The band gaps of crystals that contain selenium

The table below holds 13 crystals that contain selenium. Its columns give the band gaps. The values come from calculations with r2SCAN+rVV10 in VASP 6.6.1. The crystal structures were relaxed beforehand with PBEsol. Mean atomic mass needs no calculation of the crystal. The formula fixes it.

| crystal | mean atomic mass (u) | band gap (eV) |
|---|---|---|
| Zn6Te3Se2S (Pm) | 80.42 | 1.463 |
| Mg5PbSe4S2 (Cm) | 59.06 | 1.764 |
| GaAgTeSe (Cm) | 96.04 | 0.000 |
| SnSe2O6 (P2_1/c) | 41.41 | 3.853 |
| Ta4GaSe8 (F-43m) | 109.64 | 0.000 |
| ZnCdSe2 (P3m1) | 83.93 | 1.190 |
| SnPbSe2 (R-3m) | 120.96 | 0.000 |
| LiBiSe3 (R-3c) | 90.57 | 0.000 |
| Hg4Te2SeS (Pm) | 146.07 | 0.000 |
| SrWSe4 (I4_1/a) | 97.89 | 0.777 |
| Li2Ga2TeSe3 (Fmm2) | 64.73 | 1.210 |
| Pb4Se3S (Imma) | 137.22 | 0.440 |
| GeSb2Se4 (R-3m) | 90.29 | 0.000 |

The band gap and the mean atomic mass tend to move in opposite directions. A larger band gap mostly comes with a lower mean atomic mass. One exception is Pb4Se3S against GaAgTeSe. Pb4Se3S has the larger band gap (0.440 eV against 0.000 eV). Yet its mean atomic mass is higher: 137.22 u against 96.04 u. SrWSe4 and GeSb2Se4 give another counterexample. Here SrWSe4 has a larger band gap than GeSb2Se4, at 0.777 eV versus 0.000 eV. But the mean atomic mass of SrWSe4 is higher, at 97.89 u versus 90.29 u.